Here we turn to 10 crystals that contain germanium. Their minimum optical phonon frequency, formation energy and volume per atom, as calculated with PBEsol in the unnamed plane-wave code, are listed in the table that follows.

| crystal | structure | min. optical phonon at Γ (cm⁻¹) | formation energy (eV/atom) | volume per atom (Å³) |
|---|---|---|---|---|
| Ge7Pb | P3m1 | 28.8 | 0.124 | 24.837 |
| GeSb2S4 | I-4m2 | -146.8 | -0.212 | 22.430 |
| Ge9Sn4C3 | P3m1 | 24.3 | 0.492 | 20.952 |
| Hf4Si3Ge | P2/m | 37.9 | -0.533 | 17.302 |
| SiGe | I-4m2 | 104.5 | 0.225 | 16.618 |
| HfTiSi3Ge | C2 | 127.8 | -0.579 | 15.201 |
| TiVGe | P4/nmm | 124.8 | -0.635 | 14.631 |
| HfCo4Ge6 | I-42m | 83.8 | -0.361 | 14.453 |
| ZrGe2O6 | P-31m | 172.3 | -2.313 | 10.471 |
| WSiGe2O8 | Cmm2 | 167.1 | -1.934 | 9.680 |

We can see a general tendency here: where the minimum optical phonon frequency is higher, the volume per atom is mostly smaller. Looking closely, HfTiSi3Ge and HfCo4Ge6 do not fit the pattern. The minimum optical phonon frequency is 127.8 cm⁻¹ for HfTiSi3Ge and 83.8 cm⁻¹ for HfCo4Ge6, while the volume per atom is 15.201 Å³ for HfTiSi3Ge and 14.453 Å³ for HfCo4Ge6, so the volume per atom of HfTiSi3Ge is larger. Of the crystals in the table, ZrGe2O6 has the highest minimum optical phonon frequency, 172.3 cm⁻¹, and GeSb2S4 the lowest, -146.8 cm⁻¹. When we look at the phonon frequencies listed in the table, any negative value stands for an imaginary frequency, which means the crystal is not stable in the structure given here.